Here 10 crystals that contain aluminium are set side by side by their Poisson's ratio, Young's modulus and longitudinal speed of sound. Every value was computed with GFN1-xTB using tblite.

| crystal | Poisson's ratio | Young's modulus (GPa) | longitudinal speed of sound (km/s) |
|---|---|---|---|
| Al8AsP7 (R3) | 0.27 | 91.21 | 6.53 |
| GaAlP2 (Pmn2_1) | 0.28 | 92.72 | 6.25 |
| Al2AsP (Pmmn) | 0.31 | 101.82 | 5.96 |
| Al2AsP (Pmmm) | 0.33 | 89.34 | 5.81 |
| Al2AsP (P2_13) | 0.27 | 91.78 | 5.80 |
| AlInP2 (Cm) | 0.31 | 79.62 | 5.55 |
| Al4As3N (Pmm2) | 0.31 | 79.32 | 5.33 |
| AlIn2P3 (I-4m2) | 0.32 | 72.83 | 5.22 |
| Ga3AlAs4 (P3m1) | 0.28 | 73.34 | 4.42 |
| AlGa3TlAs5 (R3m) | 0.30 | 58.93 | 3.87 |

Broadly speaking, a higher Young's modulus goes hand in hand with a higher longitudinal speed of sound in this table. Al2AsP (Pmmn) and Al8AsP7 go against the tendency: Al2AsP (Pmmn) has the higher Young's modulus of the two (101.82 GPa against 91.21 GPa), while its longitudinal speed of sound is lower (5.96 km/s against 6.53 km/s). The highest Young's modulus in the table belongs to Al2AsP (Pmmn), at 101.82 GPa, while AlGa3TlAs5 sits at the other end with 58.93 GPa.